# Summary of shear modulus and elastic constant C11 across crystals of space group R3m

The table lists shear modulus and elastic constant C11 for 10 crystals of space group R3m, calculated with PET-OMat-S in UPET 0.3.1. The mean atomic mass is not a calculated result. It follows from the formula. Caveat: the calculations say nothing on whether all these crystals can be made, and some are paper crystals only.

```
crystal       shear modulus (GPa)  C11 (GPa)  mean atomic mass (u)
HfGe2Sn                      8.82         64                110.61
NbCu3Se3S                   22.88         66                 69.06
VGaGeC                      24.08        117                 51.33
CuGeAsSe                    26.99         99                 72.52
Al2Ga3Sb2As3                32.41        101                 73.14
AlBBiAs                     42.72        129                 80.42
Y2Pt2BiSb                   46.95        158                149.79
Al2Co2Cu                    55.88        191                 47.08
Si13Ge                      58.84        171                 31.27
ZrHf3CN3                   146.78        431                 85.09
```

ZrHf3CN3 has the highest elastic constant C11 (431 GPa), HfGe2Sn the lowest (64 GPa). In most cases a higher shear modulus comes with a higher elastic constant C11. The comparison between CuGeAsSe and VGaGeC breaks the pattern. The shear modulus is 26.99 GPa for CuGeAsSe and 24.08 GPa for VGaGeC, but the elastic constant C11 of CuGeAsSe, 99 GPa, is lower than the 117 GPa found for VGaGeC.